Sheets that contain platinum and their layer spacing and mean nearest-neighbour distance

The table below lists layer spacing and mean nearest-neighbour distance for 12 sheets that contain platinum. All values are calculated, using PET-MAD-S 1.6+D3(BJ) in UPET.

```
crystal,form,layer spacing (Å),mean nearest-neighbour distance (Å)
HfPtSe4,2 layers,6.107,2.5714
ZrPtSe2S2,2 layers,5.923,2.4777
HfPtSe2S2,2 layers,5.913,2.4759
PtSnSe2S2,3 layers,5.852,2.4798
HfPtS4,3 layers,5.687,2.4339
Pt2SnSe4S2,2 layers,5.640,2.4688
PtSnS4,2 layers,5.548,2.4261
HfPt2S6,2 layers,5.468,2.4084
Pt2SnS6,2 layers,5.457,2.4108
PdPt3S8,2 layers,5.329,2.3853
PtS2,"turned 180°, S over a deeper S",5.248,2.3874
PtO2,2 layers,4.080,2.0294
```

Crystals with a larger mean nearest-neighbour distance mostly have a larger layer spacing as well. It's a tendency, not a rule. The trend breaks for PtSnSe2S2 and ZrPtSe2S2. Their mean nearest-neighbour distances are 2.4798 Å and 2.4777 Å, their layer spacings 5.852 Å and 5.923 Å. So PtSnSe2S2 has the larger mean nearest-neighbour distance but a smaller layer spacing.